Calculated defect formation energy and density of states near the Fermi level for a set of point defects in crystals that contain carbon

The following table summarizes calculated defect formation energy and density of states near the Fermi level for 7 point defects in crystals that contain carbon. The calculations employed r2SCAN as implemented in VASP 6.6.1.

\begin{tabular}{lrrrr}
\hline
crystal & crystal structure & defect & defect formation energy (eV) & DOS within 0.4 eV of the Fermi level (states/eV per atom) \\
\hline
Al3InC3 & P-6m2 & Al-on-In antisite, cell of 28 atoms & -0.7 & 0.174 \\
Nb4P3C & P3m1 & Nb vacancy (site 6 of 8), cell of 47 atoms & 1.4 & 0.445 \\
YB2C2 & P4/mbm & Y vacancy, cell of 39 atoms & 3.2 & 0.118 \\
Si3Ge7C4 & R3m & Ge-on-Si antisite (next to 3 Ge and 1 Si), cell of 42 atoms & 0.2 & 0.140 \\
Hf4CN2 & I4/mmm & C vacancy, cell of 34 atoms & 2.7 & 0.441 \\
ZrHfCN & P4/mmm & N interstitial, cell of 33 atoms & 2.8 & 0.214 \\
GeSn4C3 & R3m & Sn-on-Ge antisite, cell of 32 atoms & 1.1 & 0.173 \\
\hline
\end{tabular}

The defect formation energy ranges from -0.7 eV for the Al-on-In antisite in Al3InC3 to 3.2 eV for the Y vacancy in YB2C2. The defect formation energy and the density of states near the Fermi level do not appear to be correlated in any systematic way for these crystals.

The defects considered are neutral. Their energies are given for atoms exchanged with the pure elements.